**Maximum atomic spin moments for crystals that contain potassium**

The table holds calculated maximum atomic spin moments. It covers 6 crystals that contain potassium. The method is LDA, and the program is VASP. The mean atomic mass is not a result of the calculations. It follows from the formula.

```
crystal   structure  mean atomic mass (u)  max. spin moment of an atom (μB)
KLaRu2O6       Imm2                  47.6                              0.40
KRu2BiO6       Imm2                  54.6                              0.54
KTiSeS         Pmm2                  49.5                              0.71
K2MoCl6       Fm-3m                  43.0                              1.53
CsKMoF6       F-43m                  42.4                              1.60
KCoO2        P4/nmm                  32.5                              2.36
```

Where the maximum atomic spin moment is larger, the mean atomic mass is usually lower. KRu2BiO6 and KLaRu2O6 are one exception to this. The maximum atomic spin moment of KRu2BiO6 is larger (0.54 μB against 0.40 μB). Its mean atomic mass is higher (54.6 u against 47.6 u). The maximum atomic spin moment ranges from 0.40 μB for KLaRu2O6 to 2.36 μB for KCoO2.